I calculated the degree of spin polarisation near the Fermi level, density of states near the Fermi level and maximum atomic spin moment of 8 crystals of space group P4/mmm with revPBE, using GPAW, and the table lists the results. Before these calculations I relaxed the crystal structures with a different method, PBE. I did not calculate the mean atomic mass: it follows from the formula alone.

| crystal | degree of spin polarisation (%) | mean atomic mass (u) | DOS within 0.2 eV of the Fermi level (states/eV per atom) | max. spin moment of an atom (μB) |
|---|---|---|---|---|
| Ba2TaMnO6 | 96.89 | 60.7 | 0.074 | 3.620 |
| Ba2TaFeO6 | 59.02 | 60.7 | 0.229 | 3.552 |
| MnFeNi2 | 37.54 | 57.0 | 0.757 | 3.254 |
| AlFeNi2 | 51.58 | 50.1 | 0.800 | 2.764 |
| Fe6CoPt | 46.37 | 73.6 | 0.613 | 2.726 |
| Mn6GaInC2 | 41.40 | 53.8 | 0.742 | 2.549 |
| AlFe2Co | 69.04 | 49.4 | 0.810 | 2.421 |
| Co2Cu | 79.61 | 60.5 | 1.419 | 1.790 |

Of the crystals listed, Co2Cu has the highest density of states near the Fermi level, 1.419 states/eV per atom, and Ba2TaMnO6 the lowest, 0.074 states/eV per atom. Where one crystal has a higher density of states near the Fermi level than another, its maximum atomic spin moment is usually smaller. The maximum atomic spin moment of MnFeNi2 is larger than that of Fe6CoPt (3.254 μB against 2.726 μB), even though MnFeNi2 has the higher density of states near the Fermi level (0.757 states/eV per atom against 0.613 states/eV per atom). Another case that does not fit is AlFeNi2 compared with Mn6GaInC2. With 0.800 states/eV per atom against 0.742 states/eV per atom, AlFeNi2 has the higher density of states near the Fermi level, and still its maximum atomic spin moment of 2.764 μB is larger than the 2.549 μB I obtain for Mn6GaInC2. I compared the 3 crystals that contain cobalt with the remainder. Their mean density of states near the Fermi level is 0.947 states/eV per atom, that of the others 0.520 states/eV per atom.